Calculated mean nearest-neighbour distances of 8 crystals that contain lead (PBEsol, Quantum ESPRESSO). Unlike the other columns, the mean atomic mass is taken from the formula.

```
crystal,mean nearest-neighbour distance (Å),mean atomic mass (u)
SrPb3 (Cu3Au type),3.4929,177.30
CoPb (P6/mmm),2.6516,133.07
CsNaPb2Br6 (P4/mmm),3.1559,104.97
Pb3O4 (P4_2/mbc),2.1886,97.94
BeCdSnPbAs4 (I-4),2.4015,93.38
HfPbO3 (R3m),2.1101,86.74
SiPbP2 (I-42d),2.4176,74.31
Si3Pb3N8 (C2),1.8198,58.42
```

Where the mean nearest-neighbour distance is larger, the mean atomic mass is mostly higher as well. SiPbP2 is an exception: its mean nearest-neighbour distance is larger than that of Pb3O4 (2.4176 Å against 2.1886 Å), yet its mean atomic mass is lower (74.31 u against 97.94 u). Of all entries, SrPb3 has the largest mean nearest-neighbour distance and Si3Pb3N8 the smallest mean nearest-neighbour distance, at 3.4929 Å and 1.8198 Å.